Below are the calculated density of states near the Fermi level and substitution energy of 12 point defects in crystals that contain platinum. All values come from r2SCAN calculations in VASP.

```
crystal   crystal structure                      defect  DOS within 0.4 eV of the Fermi level (states/eV per atom)  substitution energy (eV)
PtMo3                 Pm-3n  Nb-doped, cell of 32 atoms                                                        1.0                     -0.60
PdPtGe                P-62m  Ga-doped, cell of 27 atoms                                                        0.3                     -0.35
Ni3PtSi4                 Pm  Co-doped, cell of 32 atoms                                                        0.3                     -0.10
FePt3                P4/mmm  Pd-doped, cell of 32 atoms                                                        0.7                      0.18
Sc4GaPt3               R-3m  Si-doped, cell of 32 atoms                                                        0.6                      0.24
NaPt3B               P6/mmm  Ga-doped, cell of 30 atoms                                                        0.2                      0.26
MnPt3            Cu3Au type  Ga-doped, cell of 32 atoms                                                        0.7                      0.34
Ti2PdPt9             P4/mmm  Ni-doped, cell of 24 atoms                                                        0.7                      0.47
PtSe               P4_2/mmc  Sb-doped, cell of 32 atoms                                                        0.4                      1.18
AlPt3            Cu3Au type  Sn-doped, cell of 32 atoms                                                        0.6                      1.39
NiPtSi2                P4mm  Ag-doped, cell of 32 atoms                                                        0.3                      2.59
PtSi                   Pnma  Bi-doped, cell of 32 atoms                                                        0.3                      5.39
```

Within this set, knowing the substitution energy of a crystal says little about its density of states near the Fermi level. Of the crystals listed, Bi-doped PtSi has the highest substitution energy (5.39 eV) and Nb-doped PtMo3 the lowest (-0.60 eV). The mean substitution energy is 2.63 eV for the 3 crystals that contain silicon and 0.35 eV for all others.

Energies of the neutral defects are referenced to the pure elements, with which atoms are exchanged.